### Mean nearest-neighbour distance and density across crystals of three elements

Each of the 16 crystals of three elements below appears with its mean nearest-neighbour distance and density. The values come from calculations with PBEsol+D3(BJ) in GPAW 26.7.0.

```json
[
  {"crystal": "GePbC2", "structure": "P-4m2", "mean nearest-neighbour distance (Å)": 2.063, "density (g/cm³)": 8.72},
  {"crystal": "GaInN2", "structure": "P-4m2", "mean nearest-neighbour distance (Å)": 2.020, "density (g/cm³)": 6.63},
  {"crystal": "AlInO3", "structure": "R3c", "mean nearest-neighbour distance (Å)": 1.928, "density (g/cm³)": 6.26},
  {"crystal": "GaAgSe2", "structure": "I-42d", "mean nearest-neighbour distance (Å)": 2.453, "density (g/cm³)": 5.88},
  {"crystal": "Zn2TeSe", "structure": "R3m", "mean nearest-neighbour distance (Å)": 2.458, "density (g/cm³)": 5.79},
  {"crystal": "AlAgTe2", "structure": "I-42d", "mean nearest-neighbour distance (Å)": 2.630, "density (g/cm³)": 5.63},
  {"crystal": "ZnGeN2", "structure": "P-6m2", "mean nearest-neighbour distance (Å)": 1.862, "density (g/cm³)": 5.58},
  {"crystal": "GaB2As3", "structure": "P3m1", "mean nearest-neighbour distance (Å)": 2.111, "density (g/cm³)": 5.44},
  {"crystal": "MgCdSe2", "structure": "P-6m2", "mean nearest-neighbour distance (Å)": 2.596, "density (g/cm³)": 4.93},
  {"crystal": "Ga2SeS", "structure": "P3m1", "mean nearest-neighbour distance (Å)": 2.393, "density (g/cm³)": 4.76},
  {"crystal": "Si3SnC2", "structure": "P321", "mean nearest-neighbour distance (Å)": 1.898, "density (g/cm³)": 4.42},
  {"crystal": "Al2GaN3", "structure": "Cmc2_1", "mean nearest-neighbour distance (Å)": 1.896, "density (g/cm³)": 4.26},
  {"crystal": "Si6SnC5", "structure": "P31m", "mean nearest-neighbour distance (Å)": 1.822, "density (g/cm³)": 3.90},
  {"crystal": "MgSiAs2", "structure": "I-42d", "mean nearest-neighbour distance (Å)": 2.403, "density (g/cm³)": 3.70},
  {"crystal": "Al2GaP3", "structure": "I-4m2", "mean nearest-neighbour distance (Å)": 2.351, "density (g/cm³)": 2.98},
  {"crystal": "NaAlSi", "structure": "half-Heusler", "mean nearest-neighbour distance (Å)": 2.670, "density (g/cm³)": 2.21}
]
```

At the top of the range in density stands GePbC2 with 8.72 g/cm³. At the bottom stands NaAlSi with 2.21 g/cm³. The mean nearest-neighbour distance varies from crystal to crystal without any evident link to the density. With almost equal density (5.63 g/cm³ for AlAgTe2, 5.58 g/cm³ for ZnGeN2), the two crystals still reach quite different values of mean nearest-neighbour distance, 2.630 Å and 1.862 Å.